We ran r2SCAN+SOC in the unnamed plane-wave code on 6 crystals of the Cu3Au type. What came out is the elastic constant C12, lattice parameter a, transverse speed of sound and longitudinal speed of sound you see in the table.

| crystal | C12 (GPa) | a (Å) | transverse speed of sound (km/s) | longitudinal speed of sound (km/s) |
|---|---|---|---|---|
| TiPd3 | 155.3 | 3.8931 | 2.995 | 5.58 |
| TaIr3 | 235.0 | 3.8978 | 3.255 | 5.53 |
| ZrIr3 | 214.2 | 3.9553 | 3.010 | 5.31 |
| LaPd3 | 88.5 | 4.2011 | 2.164 | 4.22 |
| LaIn3 | 35.9 | 4.7653 | 2.037 | 3.60 |
| LuIn3 | 44.3 | 4.5573 | 1.734 | 3.30 |

Now compare the transverse speed of sound with the elastic constant C12. A higher transverse speed of sound mostly comes with a higher elastic constant C12. Here's an exception. The transverse speed of sound of LaIn3, 2.037 km/s, is higher than the 1.734 km/s of LuIn3. Even so, the elastic constant C12 of LaIn3 is lower: 35.9 GPa, where LuIn3 has 44.3 GPa. The elastic constant C12 runs from 35.9 GPa for LaIn3 up to 235.0 GPa for TaIr3.